# A table of crystals of space group Pm with their minimum direct gap and effective electron mass

Here are 13 crystals of space group Pm together with their minimum direct gap and effective electron mass. These values are calculated, not measured: the method is PBEsol, and the program is CP2K 2026.2. Note the difference in kind here: the mean atomic mass comes from the formula alone, not from the calculations.

```json
[
  {"crystal": "ZrHfGeSnO8", "minimum direct gap (eV)": 1.673, "mean atomic mass (u)": 49, "electron mass (mₑ)": 0.4},
  {"crystal": "ZrHf2SiO8", "minimum direct gap (eV)": 4.038, "mean atomic mass (u)": 50, "electron mass (mₑ)": 1.1},
  {"crystal": "SiGe2SnO8", "minimum direct gap (eV)": 1.550, "mean atomic mass (u)": 35, "electron mass (mₑ)": 0.2},
  {"crystal": "WSnO5", "minimum direct gap (eV)": 0.929, "mean atomic mass (u)": 55, "electron mass (mₑ)": 0.5},
  {"crystal": "ZrSi2SnO8", "minimum direct gap (eV)": 3.260, "mean atomic mass (u)": 33, "electron mass (mₑ)": 0.7},
  {"crystal": "ZrHf2TiO8", "minimum direct gap (eV)": 3.055, "mean atomic mass (u)": 52, "electron mass (mₑ)": 3.1},
  {"crystal": "ZrHfSi2O8", "minimum direct gap (eV)": 4.950, "mean atomic mass (u)": 38, "electron mass (mₑ)": 1.5},
  {"crystal": "Ta3Al3N8", "minimum direct gap (eV)": 2.420, "mean atomic mass (u)": 53, "electron mass (mₑ)": 1.0},
  {"crystal": "Hf2SiN4", "minimum direct gap (eV)": 2.166, "mean atomic mass (u)": 63, "electron mass (mₑ)": 0.5},
  {"crystal": "BaCa7Zn4S12", "minimum direct gap (eV)": 2.188, "mean atomic mass (u)": 44, "electron mass (mₑ)": 0.5},
  {"crystal": "Ga6SbAsP4", "minimum direct gap (eV)": 0.366, "mean atomic mass (u)": 62, "electron mass (mₑ)": 0.1},
  {"crystal": "HfSi5N8", "minimum direct gap (eV)": 2.951, "mean atomic mass (u)": 31, "electron mass (mₑ)": 0.9},
  {"crystal": "Hg2Pb6Se5S3", "minimum direct gap (eV)": 0.622, "mean atomic mass (u)": 133, "electron mass (mₑ)": 0.2}
]
```

Now compare effective electron mass with minimum direct gap. On the whole, the crystals with a larger effective electron mass are also the ones whose minimum direct gap is larger. A departure from this is found for WSnO5 and ZrHfGeSnO8. Although the effective electron mass of WSnO5 is larger (0.5 mₑ versus 0.4 mₑ), its minimum direct gap is smaller (0.929 eV versus 1.673 eV). The largest minimum direct gap in the table belongs to ZrHfSi2O8 (4.950 eV). The smallest belongs to Ga6SbAsP4 (0.366 eV).